Below are the formation energy, longitudinal speed of sound and Poisson's ratio of 17 crystals that contain yttrium, each obtained from a MACE-MPA-0+D3(BJ) calculation in MACE 0.3.16.

```
crystal       structure  formation energy (eV/atom)  longitudinal speed of sound (km/s)  Poisson's ratio
Y2Bi3SbBr2O8       I4mm                      -2.272                               4.299             0.30
LaLuY2O6             Cm                      -3.738                               5.280             0.34
LuYO3               R3c                      -3.836                               5.742             0.30
Y2TaNbO8             P2                      -3.398                               6.053             0.31
LuY3O6               R3                      -3.789                               6.073             0.30
Y7AlN8               Cm                      -1.641                               6.155             0.30
YGaO3              C2/m                      -2.929                               6.286             0.32
Y3NbO7             Pnma                      -3.506                               6.526             0.28
LuYSi2O7             C2                      -3.492                               6.712             0.31
YAl2Ga2InN6          P1                      -0.997                               6.903             0.30
LaYScAlO6            R3                      -3.638                               7.172             0.27
YScInN3            Imm2                      -1.254                               7.311             0.24
LaYAl2O6           Imm2                      -3.559                               7.635             0.26
Y3Sc4N7            R-3m                      -1.971                               8.780             0.19
YSc2N3             Immm                      -1.987                               8.800             0.18
Y2Sc9GaN12         C2/m                      -1.861                               8.872             0.20
YSc9Ga2N12         C2/m                      -1.729                               8.919             0.23
```

In most cases, the longitudinal speed of sound is lower where the Poisson's ratio is higher. Compare YGaO3 and Y2Bi3SbBr2O8: Poisson's ratio 0.32 against 0.30, longitudinal speed of sound 6.286 km/s against 4.299 km/s. Despite the higher Poisson's ratio, YGaO3 has the higher longitudinal speed of sound. Of the listed crystals, 6 contain scandium. Their mean Poisson's ratio is 0.22, against 0.30 for the remainder.